The following table holds the maximum shift of a host atom and outward shift of the neighbours of 12 point defects in crystals that contain gallium. The values come from calculations in SevenNet 0.13.0 with SevenNet-0+D3(BJ).

```
crystal     crystal structure                                                                              defect  max. shift of a host atom (Å)  mean outward shift of neighbours (Å)
GaInSeS                 P-3m1                                                        Ga vacancy, cell of 31 atoms                           1.25                                 −0.52
Ga2In2Se3S               P3m1  Se vacancy (site 2 of 3), +1% biaxial strain in the (0001) plane, cell of 31 atoms                           0.39                                  0.37
Ga8TeSe7                 P3m1                                          Se vacancy (site 1 of 7), cell of 47 atoms                           0.24                                 −0.24
Al2Ga4InP7                R3m                                    Ga-on-P antisite (site 4 of 7), cell of 42 atoms                           0.16                                  0.10
GaIn3Se4                 P3m1                                   Ga-on-In antisite (site 3 of 3), cell of 32 atoms                           0.15                                 −0.14
BaGaGeH                    Cm             Ba vacancy, +4.5% biaxial strain in the (11-20) plane, cell of 31 atoms                           0.12                                  0.01
InGaZnO4                  R3m                                                 Zn-on-Ga antisite, cell of 28 atoms                           0.11                                  0.08
Ga3InAs4                P-43m                                                 As-on-In antisite, cell of 32 atoms                           0.09                                 −0.09
Ga4Se3S                  P3m1        Ga-on-S antisite, −2.4% biaxial strain in the (0001) plane, cell of 32 atoms                           0.07                                  0.01
AlGa2N3                 I-4m2                                                 Ga-on-Al antisite, cell of 30 atoms                           0.06                                  0.06
Al3Ga2As5                 R3m                                   As-on-Ga antisite (site 2 of 2), cell of 30 atoms                           0.05                                  0.05
Ga4SeS3                  Imm2                                                  S-on-Se antisite, cell of 32 atoms                           0.03                                 −0.02
```

The maximum shift of a host atom and the outward shift of the neighbours appear unrelated in these data.